Crystals that contain aluminium: effective hole mass, minimum direct gap and density

The table lists the effective hole mass, minimum direct gap and density of 11 crystals that contain aluminium, calculated with vdW-DF-cx in SIESTA.

| crystal | structure | hole mass (mₑ) | minimum direct gap (eV) | density (g/cm³) |
|---|---|---|---|---|
| InAlSb2 | R3m | 0.1 | 0.34 | 4.91 |
| GaAlAs2 | Cm | 0.2 | 0.91 | 4.34 |
| LiHfAlPd | F-43m | 0.7 | 1.22 | 8.47 |
| AlInO3 | R-3c | 1.8 | 2.00 | 6.23 |
| CaAl2S4 | spinel | 1.8 | 2.62 | 2.49 |
| LiZrAlPd | F-43m | 0.9 | 0.94 | 6.04 |
| AlCl3 | C2/m | 1.5 | 5.01 | 2.47 |
| Sc2AlN3 | I-4m2 | 4.6 | 2.37 | 3.37 |
| ScAlN2 | R-3m | 0.5 | 2.59 | 4.20 |
| AlInAs2 | R3m | 0.1 | 0.49 | 4.63 |
| GaAlP2 | Cm | 0.3 | 1.65 | 3.15 |

The minimum direct gap mostly rises with the effective hole mass: a larger effective hole mass tends to mean a larger minimum direct gap. Exceptions exist. For Sc2AlN3, the effective hole mass is 4.6 mₑ and the minimum direct gap 2.37 eV, for AlCl3 they are 1.5 mₑ and 5.01 eV, so the effective hole mass of Sc2AlN3 is larger while its minimum direct gap is smaller. One more counterexample is given by AlInO3 and ScAlN2. The effective hole mass of AlInO3, 1.8 mₑ, is larger than the 0.5 mₑ of ScAlN2, yet the minimum direct gap of AlInO3, 2.00 eV, is smaller than the 2.59 eV of ScAlN2.